## The band gap and surface energy of films that contain gallium

This table covers 11 films that contain gallium. The band gap and surface energy shown for each were computed with PBE, and the runs were done in the unnamed code.

```
crystal	crystal structure	film	band gap (eV)	surface energy (J/m²)
Li4GaNi5(110)	P4/m	17.5 Å	0.000	1.2
Al3Ga2(010)	C2/m	10.3 Å	0.000	0.8
Ga3InP4(11-20)	P3m1	4.0 Å	1.962	0.5
Ga2CO(11-20)	P3m1	5.0 Å	0.000	1.2
GaIn2As2N(100)	Imm2	3.9 Å	1.489	0.3
AlGaBAs3(11-20)	P3m1	7.7 Å	0.804	0.5
Ga3InSb4(11-20)	R3m	6.7 Å	0.153	0.4
YTaGa6(100)	I4mm	6.0 Å	0.000	1.1
Ga2InAs3(100)	Imm2	4.1 Å	1.509	0.4
Mn2AlGa(110)	Pmmm	10.9 Å	0.000	1.5
Mn3Ga2InNi6(10-10)	P-3m1	7.2 Å	0.000	1.6
```

The band gap and the surface energy tend to move in opposite directions, so a larger band gap usually comes with a lower surface energy. Compare Ga3InP4(11-20) and GaIn2As2N(100). The band gap is larger for Ga3InP4(11-20) (1.962 eV against 1.489 eV), but the surface energy of Ga3InP4(11-20) is higher (0.5 J/m² against 0.3 J/m²), contrary to the trend. If we split the table, the 3 crystals that contain arsenic come to a mean surface energy of 0.4 J/m², compared with 1.0 J/m² for the remaining ones. The surface energy is highest for Mn3Ga2InNi6(10-10), with 1.6 J/m², and lowest for GaIn2As2N(100), with 0.3 J/m².